For 7 crystals with the zinc-blende structure, the minimum direct gaps given here were calculated with r2SCAN, using VASP 6.6.1. The calculations start from structures that had been relaxed beforehand with PBEsol. Unlike the other columns, the mean atomic mass comes from the formula alone and not from the calculations.

```
crystal  mean atomic mass (u)  minimum direct gap (eV)
CuI                     95.22                     1.75
AlP                     28.98                     3.97
CdS                     72.23                     1.60
AlN                     20.49                     4.77
ZnSe                    72.18                     1.96
InP                     72.90                     1.14
GaSb                    95.74                     0.47
```

AlN shows the largest minimum direct gap in the table (4.77 eV), while the smallest belongs to GaSb (0.47 eV). As a rule, though with some exceptions, the crystals with the larger minimum direct gaps have the lower mean atomic masses. Not every pair follows the pattern. For CuI and CdS, the minimum direct gaps are 1.75 eV and 1.60 eV, so CuI has the larger minimum direct gap, yet the mean atomic masses are 95.22 u and 72.23 u, and the mean atomic mass of CuI is the higher one.